The table holds calculated maximum gap near the Fermi level and maximum shift of a host atom for 16 sulfur vacancies in crystals that contain sulfur. All runs used r2SCAN+D3(BJ) in VASP.

| crystal | crystal structure | defect | max. gap near the Fermi level (eV) | max. shift of a host atom (Å) |
|---|---|---|---|---|
| Hf2TiS6 | C2/m | S vacancy (next to 1 Hf and 2 Ti), cell of 26 atoms | 1.0 | 0.36 |
| WSeS | P-6m2 | S vacancy (site 2 of 2), cell of 47 atoms | 0.4 | 0.04 |
| Hf3TiS8 | P2/m | S vacancy (site 1 of 3), cell of 23 atoms | 1.3 | 0.36 |
| PtSnS4 | P-3m1 | S vacancy (next to 3 Pt), cell of 23 atoms | 0.6 | 0.04 |
| SiS2 | Ibam | S vacancy, cell of 35 atoms | 3.1 | 0.34 |
| Mo4Se5S3 | P3m1 | S vacancy (site 3 of 3), cell of 35 atoms | 0.3 | 0.12 |
| ZrSeS | P3m1 | S vacancy, cell of 26 atoms | 1.2 | 0.35 |
| BiSBr | Pnma | S vacancy, cell of 23 atoms | 1.8 | 0.46 |
| HfSnSeS3 | P3m1 | S vacancy (site 1 of 3), cell of 23 atoms | 0.9 | 0.66 |
| Ga3InS4 | P3m1 | S vacancy (site 4 of 4), cell of 31 atoms | 0.6 | 0.14 |
| PtSn3S8 | C2/m | S vacancy (site 3 of 4), cell of 23 atoms | 1.5 | 1.17 |
| W2Se3S | C2/m | S vacancy, cell of 23 atoms | 0.6 | 0.11 |
| Sn4SeS7 | P3m1 | S vacancy (site 2 of 7), cell of 35 atoms | 0.8 | 0.65 |
| Mo4SeS7 | P3m1 | S vacancy (site 5 of 7), cell of 35 atoms | 0.3 | 0.08 |
| WMo3Se2S6 | Cm | S vacancy (site 2 of 6), cell of 23 atoms | 0.4 | 0.06 |
| WMoS4 | Pmma | S vacancy (next to 1 Mo and 2 W), cell of 23 atoms | 0.4 | 0.05 |

The 4 crystals that contain molybdenum have a mean maximum gap near the Fermi level of 0.3 eV. The others average 1.1 eV. As a rule, the maximum shift of a host atom is larger where the maximum gap near the Fermi level is larger, with some exceptions. The S vacancy in SiS2 and the S vacancy in HfSnSeS3 do not fit the tendency. With 3.1 eV against 0.9 eV, the S vacancy in SiS2 has the larger maximum gap near the Fermi level, while its maximum shift of a host atom of 0.34 Å is smaller than the 0.66 Å of the S vacancy in HfSnSeS3.